### Crystals of space group P-62m: Young's modulus and mean nearest-neighbour distance

Listed below are 8 crystals of space group P-62m with their Young's modulus and mean nearest-neighbour distance. The values were calculated in UPET at the PET-OMAD-S level. No calculation was needed for the mean atomic mass, which followed from the formula.

```
crystal,mean atomic mass (u),Young's modulus (GPa),mean nearest-neighbour distance (Å)
BaI2,130.38,25,3.5075
BaBr2,99.05,32,3.2725
BaCl2,69.41,39,3.1136
CaHgAs,105.20,28,2.9053
CsKS2,59.03,24,2.6957
BaF2,58.44,69,2.6471
TiPt6Si2,141.61,114,2.4703
Re3As2S3,100.58,172,2.4294
```

Crystals with a larger mean nearest-neighbour distance mostly had a lower Young's modulus. BaBr2 and CsKS2 went against this. With a mean nearest-neighbour distance of 3.2725 Å, BaBr2 exceeded CsKS2, at 2.6957 Å, yet the Young's modulus of BaBr2 was 32 GPa and thus higher than the 24 GPa of CsKS2. The highest Young's modulus in the table, 172 GPa, was found for Re3As2S3. The lowest, 24 GPa, was found for CsKS2.